# Crystals that contain magnesium: calculated density of states near the Fermi level and Fermi velocity

The table lists the density of states near the Fermi level and Fermi velocity of 7 crystals that contain magnesium, calculated at the PBEsol level with SIESTA. Structural relaxation preceded the present calculations and was carried out with r2SCAN. Unlike the other columns, the mean atomic mass is determined by the formula alone and not by the calculations.

| crystal | structure | mean atomic mass (u) | DOS within 0.2 eV of the Fermi level (states/eV per atom) | mean Fermi velocity (×10⁵ m/s) |
|---|---|---|---|---|
| MgAg2Au | Heusler | 109 | 0.29 | 12.71 |
| MgInAg2 | Heusler | 89 | 0.21 | 14.13 |
| MgCdAg2 | Heusler | 88 | 0.26 | 13.93 |
| Mg2Pb | CdI2 type | 85 | 0.32 | 10.51 |
| MgAlAg2 | Heusler | 67 | 0.21 | 13.21 |
| Mg2Ni | antifluorite | 36 | 0.39 | 7.74 |
| MgSc | CsCl type | 35 | 1.25 | 3.08 |

The data indicate an inverse tendency: where the density of states near the Fermi level is higher, the Fermi velocity is mostly lower. A counterexample is given by MgCdAg2 and MgAlAg2. With a density of states near the Fermi level of 0.26 states/eV per atom, MgCdAg2 exceeds MgAlAg2 (0.21 states/eV per atom) in this respect, but its Fermi velocity, 13.93 ×10⁵ m/s, is higher than the 13.21 ×10⁵ m/s found for MgAlAg2. The Fermi velocity ranges from 3.08 ×10⁵ m/s for MgSc to 14.13 ×10⁵ m/s for MgInAg2. Separating the 4 crystals that contain silver from the rest gives mean Fermi velocity values of 13.50 ×10⁵ m/s and 7.11 ×10⁵ m/s, respectively.